This table covers 8 crystals of two elements. It shows minimum direct gap and elastic constant C12. These were computed with revPBE+D3(BJ), using CP2K.

| crystal | minimum direct gap (eV) | C12 (GPa) |
|---|---|---|
| AlN (rock salt) | 6.195 | 157.6 |
| GaN (wurtzite) | 1.873 | 122.4 |
| CdS (zinc blende) | 1.231 | 55.2 |
| CdSe (zinc blende) | 0.704 | 47.8 |
| AlSb (wurtzite) | 1.139 | 40.4 |
| CdTe (zinc blende) | 0.820 | 38.9 |
| InSe (P6_3/mmc) | 0.434 | 22.6 |
| InTe (P6_3/mmc) | 0.431 | 18.0 |

As a rule, a larger minimum direct gap comes with a higher elastic constant C12. The rule is not strict. Compare AlSb with CdSe. AlSb has the larger minimum direct gap: 1.139 eV against 0.704 eV. Its elastic constant C12 is lower, though: 40.4 GPa against 47.8 GPa. The highest elastic constant C12 in the table belongs to AlN. The lowest belongs to InTe.